The elastic constant C44 and formation energy shown in the table for 12 crystals of three elements are not measured but computed, using PBEsol as implemented in the unnamed plane-wave code. The mean atomic mass given in the table is not a result of the calculations but follows directly from the chemical formula.

| crystal | structure | mean atomic mass (u) | C44 (GPa) | formation energy (eV/atom) |
|---|---|---|---|---|
| ReTeS | F-43m | 115.3 | 51.3 | -0.43 |
| Ti3In3Ir2 | P-62m | 109.1 | 76.3 | -0.54 |
| TiTaRu2 | Heusler | 107.7 | 93.5 | -0.53 |
| LiGaAu | half-Heusler | 91.2 | 4.2 | -0.33 |
| TiAgRu2 | I-4m2 | 89.5 | 132.4 | 0.06 |
| In2CoCu | Heusler | 88.0 | 64.9 | 0.12 |
| ZnCdSe2 | P3m1 | 83.9 | 16.9 | -0.59 |
| CdGeAs2 | I-42d | 83.7 | 38.2 | -0.05 |
| Ti3Al2Mo3 | R32 | 60.7 | 66.8 | -0.27 |
| TiNiGe | half-Heusler | 59.7 | 100.5 | -0.75 |
| In3BN4 | P-43m | 51.4 | 103.4 | -0.03 |
| MgCu3O4 | P4/mmm | 34.9 | 65.9 | -1.03 |

The elastic constant C44 ranges from 4.2 GPa for LiGaAu up to 132.4 GPa for TiAgRu2, so these two crystals mark the lowest and the highest elastic constant C44 in the table. Comparing the mean atomic mass with the elastic constant C44 across the table, we find no consistent pattern connecting them. A close similarity in mean atomic mass does not guarantee one in elastic constant C44. TiAgRu2 (89.5 u) and In2CoCu (88.0 u) are a case in point, with an elastic constant C44 of 132.4 GPa and 64.9 GPa.